# Crystals of space group P4mm that contain oxygen, with calculated band gap and density

Each row holds one of 7 crystals of space group P4mm that contain oxygen. The columns give the band gap and density, calculated with PBE in GPAW.

```
crystal	band gap (eV)	density (g/cm³)
BaSrTi2O6	1.84	5.382
Ba2TiPbO6	0.93	6.968
InCuO2	0.00	6.532
SrTiO3	1.88	4.944
BaSnO2	1.10	6.166
NbRuMo2O10	0.00	4.715
NbVMo2O10	0.00	4.002
```

The density ranges from 4.002 g/cm³ for NbVMo2O10 to 6.968 g/cm³ for Ba2TiPbO6. The band gap varies without a clear pattern when the crystals are compared by density.